**Calculated density of states near the Fermi level and maximum atomic spin moment of single layers**

This table gives calculated values of density of states near the Fermi level and maximum atomic spin moment for 13 single layers. The calculations were done with LDA in CP2K.

```
crystal,DOS within 0.2 eV of the Fermi level (states/eV per atom),max. spin moment of an atom (μB)
Cd2FeO6,1.11,0.00
V2Se3S,0.70,0.47
V3Se4S2,0.60,0.64
CoO2,0.69,0.76
VSbTe4,0.51,1.31
ZrMnPTe2,0.45,2.07
CrSe2,0.83,2.60
MnSiS3,0.42,2.63
MnFePBr,0.66,2.65
ZnFePBr,0.50,2.70
CdFePBr,0.52,2.86
Cr3Se4,0.48,3.84
MnPSe3,0.41,4.29
```

There is a tendency here: the higher the density of states near the Fermi level, the smaller the maximum atomic spin moment. It does not hold for every pair. Compare CrSe2 with V3Se4S2. Although CrSe2 has the higher density of states near the Fermi level of the two (0.83 states/eV per atom and 0.60 states/eV per atom), its maximum atomic spin moment of 2.60 μB is larger than the 0.64 μB of V3Se4S2.